The table summarizes OFR2 results from VASP for the lattice parameter c and mean nearest-neighbour distance of 11 crystals with the rutile structure.

```
crystal	c (Å)	mean nearest-neighbour distance (Å)
K2O	4.181	2.64
RuSe2	3.824	2.43
RuO2	3.106	1.93
IrO2	3.175	1.96
VS2	3.171	2.28
GeO2	2.888	1.89
SnO2	3.215	2.06
Li2O	3.065	1.88
RuS2	3.639	2.31
Rb2O	4.363	2.77
Na2O	3.614	2.26
```

At one end of the range sits Rb2O, with a mean nearest-neighbour distance of 2.77 Å. At the other end is Li2O, with 1.88 Å. Broadly, crystals with a larger lattice parameter c also tend to have a larger mean nearest-neighbour distance. Not every crystal follows this pattern. Compare SnO2 and VS2, whose lattice parameter c values are 3.215 Å and 3.171 Å, respectively. Although the lattice parameter c of SnO2 is larger, its mean nearest-neighbour distance (2.06 Å) is smaller than that of VS2 (2.28 Å). For the series Li2O 1.88 Å, Na2O 2.26 Å, K2O 2.64 Å, Rb2O 2.77 Å, where only one element changes down a group, the mean nearest-neighbour distance goes up at every step.